For 7 crystals of space group P4/mmm, the table gives the elastic constant C33 and net spin moment per atom as calculated with PBEsol in VASP.

| crystal | C33 (GPa) | net moment per atom (μB) |
|---|---|---|
| Hf3VN4 | 583 | 0.1 |
| Co2IrMo | 462 | 0.2 |
| Al2CoPt | 262 | 0.2 |
| Mn2GaNiN | 339 | 0.6 |
| CdCoO2 | 206 | 0.8 |
| FeCo2Ni | 298 | 1.6 |
| Mn2FeNi | 227 | 1.9 |

Crystals with a larger net spin moment per atom mostly have a lower elastic constant C33. Compare Mn2GaNiN and Al2CoPt. The net spin moment per atom of Mn2GaNiN is larger, 0.6 μB against 0.2 μB, but its elastic constant C33 is higher: 339 GPa against 262 GPa. Hf3VN4 has the highest elastic constant C33 in the table, 583 GPa, and CdCoO2 has the lowest elastic constant C33, 206 GPa.